This page collects calculated volume per atom and maximum atomic spin moment for 15 crystals that contain carbon. The calculations used PBE in VASP. The mean atomic mass follows directly from each formula.

```
crystal      structure  volume per atom (Å³)  mean atomic mass (u)  max. spin moment of an atom (μB)
Ca3Mn7BC         P-3m1                  15.4                    44                               3.4
Nb3Al2FeC        Fd-3m                  14.1                    57                               0.0
V2W3C           P4_132                  13.5                   111                               0.0
YFe2SiC           Cmcm                  13.2                    48                               0.7
Cr3Ir20C6        Fm-3m                  12.8                   140                               2.5
Mg2NiIr5C2      P4/mbm                  12.7                   109                               0.0
V5Si2C          I4/mcm                  11.9                    40                               0.0
NiMo3C2       P6_3/mmc                  11.9                    62                               0.0
V12In3Co8C6      Fm-3m                  11.2                    52                               0.0
Fe4AuPC2        I4/mcm                  10.8                    59                               2.2
VSi6C7             R3m                  10.7                    22                               0.8
Cr3Fe2NiC        Fd-3m                  10.6                    48                               2.0
Mn3GeC2       P6_3/mmc                  10.3                    44                               2.1
Ni20Sn3C6        Fm-3m                  10.2                    55                               0.0
CrB2C2            Pnnm                   8.0                    20                               1.2
```

Among the entries, 3 contain chromium. Their maximum atomic spin moment averages 1.9 μB, while the other crystals average 0.8 μB. The maximum atomic spin moment does not follow the mean atomic mass in any obvious way.